## Table of volume per atom, density and formation energy for crystals that contain indium

The table lists the volume per atom, density and formation energy of 16 crystals that contain indium. All values were calculated with LDA in SIESTA 5.4.2.

| crystal | structure | volume per atom (Å³) | density (g/cm³) | formation energy (eV/atom) |
|---|---|---|---|---|
| InAuI4 | P-3m1 | 32.1 | 7.071 | -0.616 |
| Al3GaIn2As6 | Cm | 24.1 | 4.771 | -0.360 |
| InAgSn2 | P-6m2 | 24.8 | 7.687 | 0.068 |
| AlInP2 | Pmc2_1 | 22.5 | 3.760 | -0.400 |
| Al2Ga5InTe8 | P3m1 | 29.6 | 5.399 | -0.315 |
| LiInCo4Se8 | F-43m | 18.7 | 6.289 | -0.348 |
| ScGaInN3 | P3m1 | 10.9 | 6.906 | -1.054 |
| AlGaIn6N8 | Cm | 14.0 | 6.650 | -0.575 |
| ScZn3InO6 | R3m | 12.0 | 5.700 | -2.354 |
| GaInTe2 | P6_3mc | 31.2 | 5.857 | -0.277 |
| Ga2In2Sb3As | Pmm2 | 29.3 | 5.724 | -0.123 |
| AlGa2InP4 | Cm | 21.2 | 3.961 | -0.374 |
| GaInSbN | R3m | 19.3 | 6.888 | -0.265 |
| In4As3P | I2_12_12_1 | 27.1 | 5.473 | -0.224 |
| Al3GaIn4N8 | Pm | 12.7 | 5.892 | -0.921 |
| GaIn4N5 | R3m | 14.5 | 6.866 | -0.398 |

In the table, the density ranges from 3.760 g/cm³ for AlInP2 to 7.687 g/cm³ for InAgSn2. So InAgSn2 has the highest density and AlInP2 the lowest density. The volume per atom does not tell us much about the density in this table. There is no clear pattern. Density is the mean atomic mass divided by the volume per atom. With mass in u and volume in Å³, we multiply by 1.6605 to get g/cm³. Of the crystals in the table, 3 contain phosphorus. On average, their density is 4.398 g/cm³. For the remaining ones it is 6.285 g/cm³.